Crystals of space group P-3m1: formation energy, density and volume per atom

Below are the formation energy, density and volume per atom for 12 crystals of space group P-3m1. I computed every value with MACE-MPA-0 in MACE 0.3.16. Some of these crystals exist only on paper, and nothing in these calculations tells me whether they can be made.

| crystal | formation energy (eV/atom) | density (g/cm³) | volume per atom (Å³) |
|---|---|---|---|
| Na3Ta2NbO9 | -2.7192 | 5.814 | 12.72 |
| Fe3Ni2Ir4Si3 | -0.2873 | 12.346 | 12.76 |
| AgAuO2 | 0.0414 | 10.130 | 13.80 |
| Co2PdSi6 | -0.3888 | 5.178 | 14.00 |
| Fe5CoSe6 | -0.0895 | 7.096 | 15.84 |
| Cs2SiPbO4 | -1.1300 | 6.616 | 17.73 |
| AlAuSe2 | -0.2701 | 7.670 | 20.67 |
| MgHfCu2S4 | -0.7902 | 4.536 | 20.96 |
| Mg3As2 | -0.5920 | 3.381 | 21.88 |
| Si3Sn | 0.1253 | 3.523 | 23.92 |
| K2PtC2 | -0.1559 | 4.054 | 24.35 |
| SiSn | 0.1495 | 4.447 | 27.41 |

On the whole the volume per atom falls as the density rises, with some exceptions. I note AlAuSe2 as an exception. Against Na3Ta2NbO9, it has the higher density (7.670 g/cm³ against 5.814 g/cm³), while its volume per atom is larger (20.67 Å³ against 12.72 Å³). Although AlAuSe2 takes more room per atom than Na3Ta2NbO9, it comes out denser, because its atoms average 95.5 u while those of Na3Ta2NbO9 average 44.5 u.